Given below are ionisation energy and minimum direct gap of 6 films with (010) faces that contain nitrogen, as calculated with HSE06 using VASP 6.6.1. Relaxation of the structures was done earlier, with r2SCAN, a different method.

```
crystal,crystal structure,film,ionisation energy (eV),minimum direct gap (eV)
Si2GeN4(010),P2_1/m,5.9 Å,6.95,2.9
AlBN2(010),Pmc2_1,5.0 Å,6.90,4.1
Al3InN4(010),Cm,4.8 Å,5.89,2.2
ScAl5N6(010),C2/m,8.8 Å,5.45,1.9
Mg2TaN3(010),C2/m,4.6 Å,4.81,0.4
Sc5GaN6(010),C2/m,4.7 Å,3.41,0.5
```

Where the minimum direct gap is larger, the ionisation energy is usually higher as well. Against this trend, the ionisation energy of AlBN2(010) (6.90 eV) is lower than that of Si2GeN4(010) (6.95 eV), even though the minimum direct gap of AlBN2(010) (4.1 eV) is larger than that of Si2GeN4(010) (2.9 eV). The 3 crystals that contain aluminium have a mean minimum direct gap of 2.7 eV, the others a mean of 1.3 eV.